For 18 crystals of space group C2/m that contain cobalt, the longitudinal speed of sound, Debye temperature and volume per atom were computed at the EAM level in LAMMPS and are listed here.

\begin{tabular}{lrrr}
\hline
crystal & longitudinal speed of sound (km/s) & elastic Debye temperature (K) & volume per atom (Å³) \\
\hline
Fe7Co & 5.902 & 458.37 & 11.647 \\
Co3NiCu2 & 5.311 & 407.35 & 11.295 \\
FeCo3 & 5.198 & 366.20 & 11.214 \\
CoCu3 & 4.788 & 365.91 & 11.652 \\
CoCu5 & 4.775 & 357.89 & 11.711 \\
Co3Pd & 5.111 & 352.39 & 12.261 \\
Co5Pd2 & 5.110 & 342.81 & 12.357 \\
Fe2CoNi3Pd2 & 4.835 & 341.35 & 12.328 \\
Ta3AlCo8 & 5.059 & 340.09 & 12.649 \\
Co3Pd2 & 5.095 & 339.21 & 12.825 \\
Fe3Co2Pd5 & 5.050 & 336.80 & 13.265 \\
Ta4Co7Ni & 4.721 & 335.02 & 12.980 \\
Ta4Co7Cu & 4.692 & 331.80 & 13.058 \\
FeCo2Pd2 & 4.961 & 320.80 & 12.837 \\
Co4NiPt2 & 4.452 & 299.68 & 12.076 \\
CoCuAg2 & 4.479 & 289.04 & 14.598 \\
FeCo6Pt7 & 4.417 & 285.22 & 12.869 \\
CoCu2Ag & 4.243 & 255.26 & 13.326 \\
\hline
\end{tabular}

Of the crystals in the table, CoCuAg2 had the largest volume per atom (14.598 Å³) and FeCo3 the smallest volume per atom (11.214 Å³). In most cases, the crystals with the larger volume per atom showed the lower Debye temperature. Comparing Co3Pd2 with Co4NiPt2 gave an exception. Co3Pd2 had a larger volume per atom, 12.825 Å³ against 12.076 Å³, and still a Debye temperature that was higher, 339.21 K against 299.68 K. The trend also failed for Fe3Co2Pd5 and FeCo2Pd2. Although Fe3Co2Pd5 had a larger volume per atom than FeCo2Pd2 (13.265 Å³ vs. 12.837 Å³), the Debye temperature of Fe3Co2Pd5 (336.80 K) was higher than that of FeCo2Pd2 (320.80 K). A similar volume per atom did not mean a similar Debye temperature: Fe3Co2Pd5 had 13.265 Å³ and 336.80 K, CoCu2Ag had 13.326 Å³ and 255.26 K.